Minimum direct gaps of crystals that contain lutetium: calculated values

This table holds calculated minimum direct gaps for 9 crystals that contain lutetium. The calculations used HSE06@PBE and were run in GPAW. The geometries come from a prior relaxation carried out with PBEsol. The mean atomic mass is fixed by the formula of each crystal, so it is not an output of the calculations.

| crystal | structure | minimum direct gap (eV) | mean atomic mass (u) |
|---|---|---|---|
| KLuF4 | R-3m | 9.60 | 48.3 |
| LaLuY2O6 | Pm | 5.96 | 58.8 |
| Lu2AlGaO6 | C2/m | 5.64 | 54.3 |
| LuAl2GaO6 | C2/m | 5.61 | 39.5 |
| LuGaO3 | Cm | 4.69 | 58.5 |
| LuYO3 | I4/mcm | 4.66 | 62.4 |
| LuAgO2 | R-3m | 4.49 | 78.7 |
| Lu2Sn2O7 | C2/m | 4.49 | 63.6 |
| CsLuS2 | R-3m | 3.75 | 93.0 |

- The minimum direct gap is largest for KLuF4 (9.60 eV) and smallest for CsLuS2 (3.75 eV).
- The mean atomic mass and the minimum direct gap tend to move in opposite directions in this set.
- An exception to this is LaLuY2O6. Its mean atomic mass (58.8 u) is higher than that of LuAl2GaO6 (39.5 u), yet its minimum direct gap (5.96 eV) is larger than the 5.61 eV of LuAl2GaO6.

Not all of these crystals are known to be makeable, and some exist only on paper. Calculations like these do not settle that.